### Calculated maximum shift of a host atom and outward shift of the neighbours for point defects in crystals that contain tellurium

This table holds the maximum shift of a host atom and outward shift of the neighbours of 11 point defects in crystals that contain tellurium. The numbers come from PBEsol calculations run in VASP.

| crystal | crystal structure | defect | max. shift of a host atom (Å) | mean outward shift of neighbours (Å) |
|---|---|---|---|---|
| MgZn3Te4 | I-42m | Zn vacancy (site 2 of 2), cell of 31 atoms | 0.199 | −0.19 |
| GeSb2Te2Se2 | R-3m | Se-on-Te antisite, cell of 28 atoms | 0.065 | 0.00 |
| CdHg5Te6 | P31m | Hg vacancy (site 1 of 2), cell of 35 atoms | 0.318 | −0.29 |
| ZrHfTeO3 | – | O vacancy (site 3 of 3), sheet, cell of 23 atoms | 0.043 | 0.00 |
| Ge3SnTe2Se2 | Pm | Te vacancy (site 2 of 2), cell of 31 atoms | 1.168 | −0.22 |
| CdPbTe2 | Cm | Cd-on-Te antisite (site 1 of 6), cell of 24 atoms | 0.245 | −0.01 |
| BiSbTe2Se | – | Bi vacancy, sheet, cell of 19 atoms | 2.250 | 0.21 |
| TiBeTeC | R3m | C vacancy, cell of 27 atoms | 0.952 | 0.72 |
| Mg6Te2SeS3 | Pmm2 | Mg vacancy (site 2 of 6), cell of 23 atoms | 0.236 | −0.03 |
| GaIn2Te2Se | P3m1 | Se vacancy, cell of 23 atoms | 1.467 | −0.25 |
| HgCdTe2 | R3m | Cd-on-Hg antisite, cell of 28 atoms | 0.007 | −0.01 |

The outward shift of the neighbours is largest for the C vacancy in TiBeTeC (0.72 Å) and smallest for the Hg vacancy in CdHg5Te6 (−0.29 Å). Plot maximum shift of a host atom against outward shift of the neighbours for these crystals. The points show no clear pattern.